# Magnetocrystalline anisotropy energy, bulk modulus and orbital moment of the most magnetic element across a set of crystals of space group P4/mmm

Using PBEsol in VASP 6.6.1, magnetocrystalline anisotropy energy, bulk modulus and orbital moment of the most magnetic element were calculated for 11 crystals of space group P4/mmm, and the table gives the results.

\begin{tabular}{lrrr}
\hline
crystal & magnetic anisotropy, positive for an easy axis (meV/atom) & bulk modulus (GPa) & orbital moment of the most magnetic element (μB) \\
\hline
Co2NiAg & 0.133 & 189.93 & 0.104 \\
Co2NiIr & -0.139 & 242.73 & 0.089 \\
FeNiPd2 & -0.039 & 203.13 & 0.069 \\
FePd3 & 0.009 & 198.29 & 0.068 \\
FePt & 1.469 & 234.01 & 0.062 \\
FeCo2Ni & 0.016 & 213.34 & 0.045 \\
Sc2InCo & -0.002 & 85.83 & 0.037 \\
Sc2AlCo & 0.003 & 95.11 & 0.036 \\
Sc2GaCo & 0.002 & 101.32 & 0.035 \\
Sc2CoPb & 0.000 & 75.58 & 0.035 \\
Mn2Al3Co & 0.108 & 151.08 & 0.029 \\
\hline
\end{tabular}

On the whole, the crystals with a higher bulk modulus are also those with a higher orbital moment of the most magnetic element, with some exceptions. Compare FePt with Co2NiAg: FePt has the higher bulk modulus, 234.01 GPa against 189.93 GPa, and still its orbital moment of the most magnetic element (0.062 μB) is lower than that of Co2NiAg (0.104 μB). Down the group, the orbital moment of the most magnetic element shows no steady trend: Sc2AlCo 0.036 μB, Sc2GaCo 0.035 μB, Sc2InCo 0.037 μB.